Overview of the calculated outward shift of the neighbours and defect formation energy of point defects in crystals that contain magnesium

The table lists the calculated outward shift of the neighbours and defect formation energy of 9 point defects in crystals that contain magnesium. All values were obtained with MACE-MPA-0 in MACE 0.3.16.

```
crystal	crystal structure	defect	mean outward shift of neighbours (Å)	defect formation energy (eV)
Mg5Te3Se2	C2/m	Mg vacancy (site 3 of 3), cell of 39 atoms	0.096	2.228
MgAl2S4	Pnma	Mg vacancy, cell of 27 atoms	0.055	4.801
Mg3Zn2O5	R-3m	O vacancy (next to 6 Mg), cell of 39 atoms	0.019	7.143
MgZn4O5	Cm	Mg-on-Zn antisite (site 1 of 4), cell of 30 atoms	-0.019	-2.391
MgZn3O4	Pm-3m	Mg-on-Zn antisite, cell of 32 atoms	-0.024	-2.779
MgCd	P3m1	Cd vacancy (site 1 of 3), cell of 23 atoms	-0.041	0.371
MgZn2CdS4	P3m1	S vacancy (next to 1 Cd and 3 Zn), cell of 31 atoms	-0.071	3.210
MgZnO2	P3m1	O vacancy (site 5 of 6), cell of 35 atoms	-0.108	5.827
MgZnCdTe3	P3m1	Cd vacancy, cell of 23 atoms	-0.235	1.738
```

The defect formation energy ranges from -2.779 eV for the Mg-on-Zn antisite in MgZn3O4 to 7.143 eV for the O vacancy in Mg3Zn2O5. The outward shift of the neighbours does not follow the defect formation energy in any clear way for these crystals. Only neutral defects were considered, with energies referenced to the pure elements as the source and sink of atoms.